Crystals of three elements, calculated volume per atom, elastic constant C11 and bulk modulus

This page collects calculated volume per atom, elastic constant C11 and bulk modulus for 15 crystals of three elements. The calculations used PET-OMat-S in UPET 0.3.1.

| crystal | volume per atom (Å³) | C11 (GPa) | bulk modulus (GPa) |
|---|---|---|---|
| Ta2WN3 (P-6m2) | 10.784 | 626 | 344 |
| TiCoN2 (P3m1) | 9.900 | 343 | 222 |
| Ni9PtRu2 (P4/mmm) | 11.775 | 273 | 204 |
| CoNi2Cu2 (R3m) | 11.144 | 314 | 178 |
| SmNi2Si3 (P6/mmm) | 14.510 | 218 | 130 |
| HfCoBi (half-Heusler) | 19.829 | 241 | 119 |
| Al2NiAg (R3m) | 15.001 | 147 | 104 |
| TlBiO3 (cubic perovskite) | 16.154 | 192 | 96 |
| ScIn3C3 (P-6m2) | 18.304 | 150 | 80 |
| Ga3As2P (I-4m2) | 22.797 | 126 | 64 |
| MnHgS2 (P-4m2) | 24.341 | 81 | 54 |
| Sn3SeS2 (P-3m1) | 25.903 | 85 | 53 |
| MgHgS2 (P6_3mc) | 24.964 | 78 | 52 |
| CaHgSn2 (P4/mmm) | 26.422 | 61 | 41 |
| CsHgCl3 (cubic perovskite) | 31.490 | 45 | 27 |

A higher elastic constant C11 mostly goes with a higher bulk modulus here. CoNi2Cu2 and Ni9PtRu2 go against this tendency. CoNi2Cu2 has the higher elastic constant C11 (314 GPa against 273 GPa), but its bulk modulus is lower (178 GPa against 204 GPa). Of all entries, Ta2WN3 has the highest bulk modulus, 344 GPa. CsHgCl3 has the lowest one, 27 GPa. Averaged over the 4 crystals that contain mercury, the bulk modulus is 44 GPa. For the rest it is 145 GPa.